# Calculated Debye temperature and volume per atom of crystals of space group P3m1 that contain phosphorus

This table contains 11 crystals of space group P3m1 that contain phosphorus together with their Debye temperature and volume per atom, each calculated with PBEsol as implemented in the unnamed plane-wave code.

| crystal | elastic Debye temperature (K) | volume per atom (Å³) |
|---|---|---|
| In6Sb2AsP3 | 232 | 28.8 |
| Ga6Sb3As2P | 295 | 25.1 |
| AlInAsP | 323 | 24.0 |
| GaIn2P3 | 326 | 23.6 |
| Al5GaAs3P3 | 428 | 21.6 |
| Al2Ga4As3P3 | 390 | 21.4 |
| Y3Sc2InP6 | 408 | 20.4 |
| GaAlP2 | 465 | 20.3 |
| Al2PN | 609 | 14.9 |
| TiTaMoP3 | 514 | 14.8 |
| Ga6AsPN4 | 468 | 14.3 |

The highest Debye temperature in the table is found for Al2PN, with 609 K. The lowest Debye temperature is that of In6Sb2AsP3, with 232 K. The volume per atom tends to decrease as the Debye temperature increases: crystals whose Debye temperature is higher mostly have a smaller volume per atom. Compared with Ga6AsPN4, Al2PN has a higher Debye temperature (609 K against 468 K) and nevertheless a larger volume per atom (14.9 Å³ against 14.3 Å³).